**Calculated melting point and lattice parameter c of crystals of space group P-3m1**

The table holds calculated melting point and lattice parameter c of 6 crystals of space group P-3m1. Method: r2SCAN. Program: VASP 6.6.1. Melting was simulated with a machine-learned potential, and the result corrected to r2SCAN.

| crystal | melting point (K) | c (Å) |
|---|---|---|
| Al3Pd2 | 1410.36 | 5.1586 |
| Al3Cu2 | 846.81 | 4.9896 |
| CaAl2Si2 | 1308.99 | 7.1082 |
| Al3Pt2 | 1794.90 | 5.1859 |
| YAl2Si2 | 1220.12 | 6.6077 |
| Al3Ni2 | 1727.81 | 4.8719 |

Al3Pt2 has the highest melting point in the table, 1794.90 K. The lowest melting point belongs to Al3Cu2, with 846.81 K. Sorting by lattice parameter c gives no clear order in the melting point.